Crystals of space group P3m1 that contain arsenic: elastic constant C44, band gap and Debye temperature

Listed below are 7 crystals of space group P3m1 that contain arsenic with their elastic constant C44, band gap and Debye temperature, each worked out in the unnamed code with r2SCAN.

| crystal | C44 (GPa) | band gap (eV) | elastic Debye temperature (K) |
|---|---|---|---|
| Al5GaAs3N3 | 52 | 0.000 | 476 |
| AlGa2AsP2 | 46 | 1.626 | 434 |
| Al4SbAs2P | 33 | 0.984 | 390 |
| Ga4SbAs2P | 36 | 0.000 | 334 |
| Ga5InAs6 | 35 | 0.474 | 325 |
| In4SbAs2P | 22 | 0.000 | 238 |
| In6SbAs5 | 24 | 0.000 | 234 |

Looking down the Debye temperature column, the largest value belongs to Al5GaAs3N3 (476 K) and the smallest to In6SbAs5 (234 K). As a rule of thumb, the Debye temperature tends to be higher where the elastic constant C44 is higher. There are exceptions.

Not every crystal fits, though. Ga4SbAs2P has a higher elastic constant C44 than Al4SbAs2P (36 GPa against 33 GPa), yet a lower Debye temperature (334 K against 390 K). If we split the table, the 3 crystals that contain aluminium come to a mean Debye temperature of 433 K, against 283 K for all others. Al4SbAs2P 390 K, Ga4SbAs2P 334 K, In4SbAs2P 238 K: along this series, where one element moves down its group, the Debye temperature falls at every step.